**Band gap on the k-point mesh, volume per atom and maximum atomic spin moment of crystals that contain lithium**

VASP calculations with PBE+U gave the band gap on the k-point mesh, volume per atom and maximum atomic spin moment of the 12 crystals that contain lithium tabulated below. Gaps under 0.1 eV are given as zero.

| crystal | structure | gap on the k-point mesh (eV) | volume per atom (Å³) | max. spin moment of an atom (μB) |
|---|---|---|---|---|
| Li2V3NiO10 | Pm | 0.84 | 12.8 | 2.00 |
| LiCo2Rh3O8 | R3m | 0.00 | 10.8 | 2.64 |
| Li2CoC2O6 | Fdd2 | 3.13 | 11.4 | 2.72 |
| LiCr4TlO9 | C2/m | 0.00 | 13.0 | 2.84 |
| K2LiCr3F12 | R-3m | 3.16 | 15.4 | 2.90 |
| Rb2Li3CoO4 | Ibam | 1.53 | 14.1 | 2.93 |
| LiMn3CoO8 | R-3m | 1.94 | 11.2 | 3.16 |
| LiV4Fe3O12 | R-3 | 0.65 | 10.3 | 3.70 |
| Li3Mn2InO6 | C2/m | 1.66 | 10.2 | 3.85 |
| NaLi3Fe4O8 | P-1 | 2.49 | 9.8 | 4.27 |
| LiMn2F6 | P321 | 0.43 | 11.9 | 4.63 |
| Li2Gd3Au7Sn2 | Pnnm | 0.00 | 21.3 | 6.94 |

The volume per atom is largest for Li2Gd3Au7Sn2 and smallest for NaLi3Fe4O8, at 21.3 Å³ and 9.8 Å³. In this table, the volume per atom does not follow the band gap on the k-point mesh in any clear way. Of the crystals, 9 contain oxygen. Their mean volume per atom is 11.5 Å³, against 16.2 Å³ for the rest.